### Crystals of space group R-3m: minimum optical phonon frequency, maximum zone-centre phonon frequency without LO shift, effective electron mass and formation energy

The table lists 9 crystals of space group R-3m with their minimum optical phonon frequency, maximum zone-centre phonon frequency without LO shift, effective electron mass and formation energy. We calculate all values with r2SCAN in VASP.

```
crystal  min. optical phonon at Γ (cm⁻¹)  max. phonon at Γ, no LO shift (cm⁻¹)  electron mass (mₑ)  formation energy (eV/atom)
Cs2O                               52.08                                   281                 0.4                      -1.138
CdPbSe2                            56.49                                   156                 0.2                      -0.656
YGaN2                              72.54                                   605                 0.4                      -0.996
LaAgO2                             84.82                                   576                 0.8                      -2.428
SrP2C                             102.83                                  1321                 0.3                      -0.204
Sr2NCl                            109.35                                   394                 0.5                      -1.696
AgHF2                             114.90                                  1449                 0.6                      -1.408
CuScO2                            139.73                                   700                 0.7                      -2.621
MgCN2                             263.08                                  2176                 0.9                      -0.822
```

CdPbSe2 shows the smallest effective electron mass, 0.2 mₑ. MgCN2 shows the largest, 0.9 mₑ. The effective electron mass and the minimum optical phonon frequency tend to rise together. A larger effective electron mass usually goes with a higher minimum optical phonon frequency. Sr2NCl has an effective electron mass of 0.5 mₑ and a minimum optical phonon frequency of 109.35 cm⁻¹. LaAgO2 has a larger effective electron mass, 0.8 mₑ. Its minimum optical phonon frequency, 84.82 cm⁻¹, is nonetheless lower. This pair goes against the trend.